**Films that contain oxygen: calculated mean nearest-neighbour distance and surface energy**

The table below contains 13 films that contain oxygen, together with their mean nearest-neighbour distance and surface energy as calculated in LAMMPS 22 Jul 2025 with rigid-ion Morse.

| crystal | crystal structure | film | mean nearest-neighbour distance (Å) | surface energy (J/m²) |
|---|---|---|---|---|
| ZrO2(100) | Pca2_1 | 7.8 Å | 2.0494 | 2.11 |
| MgO(110) | zinc blende | 6.4 Å | 1.9333 | 1.28 |
| MgTiO3(11-20) | R3c | 10.1 Å | 1.9088 | 1.84 |
| SrO(001) | rock salt | 13.0 Å | 2.5726 | 0.59 |
| ZrTiO4(100) | C2/m | 18.2 Å | 1.9178 | 1.28 |
| Mg3ZnO4(100) | I4/mmm | 10.7 Å | 2.0958 | 1.08 |
| TiGeO4(100) | P-42_1m | 9.1 Å | 1.8415 | 1.94 |
| SiO2(001) | rutile | 12.1 Å | 1.6945 | 2.40 |
| LiAlO2(11-20) | R-3m | 8.4 Å | 1.8645 | 2.63 |
| ScAlO3(11-20) | R3c | 10.1 Å | 1.8319 | 2.13 |
| Al2O3(11-20) | R-3c | 7.2 Å | 1.7724 | 3.01 |
| BaSr4O5(010) | Immm | 10.4 Å | 2.5820 | 0.56 |
| GeSnO4(010) | Cmmm | 6.6 Å | 1.8820 | 1.78 |

The surface energy is highest for Al2O3(11-20), at 3.01 J/m², and lowest for BaSr4O5(010), at 0.56 J/m². The table shows a tendency for the surface energy to be lower in crystals whose mean nearest-neighbour distance is larger. The tendency does not hold for every pair. For ZrO2(100), the mean nearest-neighbour distance is larger than for GeSnO4(010) (2.0494 Å and 1.8820 Å), but the surface energy is higher (2.11 J/m² and 1.78 J/m²). Similarly, LiAlO2(11-20) and ScAlO3(11-20) do not conform. The mean nearest-neighbour distance of LiAlO2(11-20), 1.8645 Å, is larger than the 1.8319 Å of ScAlO3(11-20). Even so, the surface energy of LiAlO2(11-20) (2.63 J/m²) is higher than that of ScAlO3(11-20) (2.13 J/m²). Among the crystals listed, 3 contain aluminium. Their mean surface energy is 2.59 J/m², compared with 1.49 J/m² for the rest.